**Drude plasma energy, lattice parameter a and electron–phonon coupling constant of crystals with the half-Heusler structure**

Unnamed-code calculations with r2SCAN give the Drude plasma energy, lattice parameter a and electron–phonon coupling constant of the 14 crystals with the half-Heusler structure listed here.

| crystal | Drude plasma energy (eV) | a (Å) | electron–phonon coupling λ |
|---|---|---|---|
| MgNiSb | 5.891 | 6.03 | 0.27 |
| InNiSb | 5.084 | 6.22 | 0.24 |
| MgAgSn | 6.739 | 6.48 | 0.32 |
| MgCuSn | 7.105 | 6.18 | 0.27 |
| LiInSn | 8.011 | 6.49 | 1.12 |
| AlCuAg | 9.317 | 5.87 | 0.52 |
| InNiSn | 6.915 | 6.17 | 0.27 |
| MgZnSn | 4.411 | 6.38 | 0.25 |
| CuAgSn | 8.367 | 6.12 | 0.38 |
| InCuSn | 7.646 | 6.35 | 0.42 |
| ZnNiSb | 6.778 | 5.88 | 0.32 |
| AlGaAu | 8.040 | 6.03 | 0.44 |
| MgAuSn | 6.747 | 6.44 | 0.31 |
| PtRhSi | 7.169 | 5.62 | 0.17 |

Crystals with a higher Drude plasma energy mostly have a larger electron–phonon coupling constant as well. An exception is PtRhSi: its Drude plasma energy is higher than that of MgAgSn (7.169 eV against 6.739 eV), yet its electron–phonon coupling constant is smaller (0.17 against 0.32). LiInSn and AlGaAu have nearly the same Drude plasma energy (8.011 eV and 8.040 eV) but clearly different electron–phonon coupling constants (1.12 and 0.44).